Listed below are 11 point defects in crystals that contain oxygen. For each, the change in volume per atom and distance to the site's neighbours were obtained by calculation with CHGNet 0.3.0+D3(BJ) in the chgnet package.

| crystal | crystal structure | defect | change in volume (%) | mean distance to neighbours (Å) |
|---|---|---|---|---|
| Ca3WO6 | P2_1/c | 8.33% Cl | 6.45 | 2.5689 |
| Gd2SeO2 | P-3m1 | 8.33% F | 0.03 | 2.4135 |
| Y3TaO7 | Cmcm | 8.33% Zr | -1.12 | 2.3740 |
| WMoO4 | P-6m2 | 25% F, −1% biaxial strain in the (0001) plane | 1.85 | 2.2018 |
| HfSO | P2_13 | F-doped, cell of 24 atoms | 0.95 | 2.1997 |
| AlInO3 | R32 | Mo-doped, cell of 40 atoms | -0.26 | 2.1469 |
| ZnAlGaO4 | Imma | Ag-doped, cell of 28 atoms | 2.79 | 2.1217 |
| LuYAl2O6 | Imm2 | Hf-doped, cell of 40 atoms | 0.54 | 2.1030 |
| ScTaO4 | I4_1md | W-doped, cell of 36 atoms | 0.03 | 2.0117 |
| Zn2CdO3 | R3 | 4.17% N | 0.06 | 1.9861 |
| RbNa2BO3 | Pmmn | Si-doped, cell of 28 atoms | 4.18 | 1.5950 |

The largest distance to the site's neighbours in the table belongs to Ca3WO6 with 8.33% Cl, with 2.5689 Å, and the smallest to Si-doped RbNa2BO3, with 1.5950 Å. A relation between the distance to the site's neighbours and the change in volume per atom is not apparent from these data. A similar distance to the site's neighbours does not imply a similar change in volume per atom. For Mo-doped AlInO3 and Ag-doped ZnAlGaO4 the distance to the site's neighbours is 2.1469 Å and 2.1217 Å, while the change in volume per atom is -0.26 % and 2.79 %.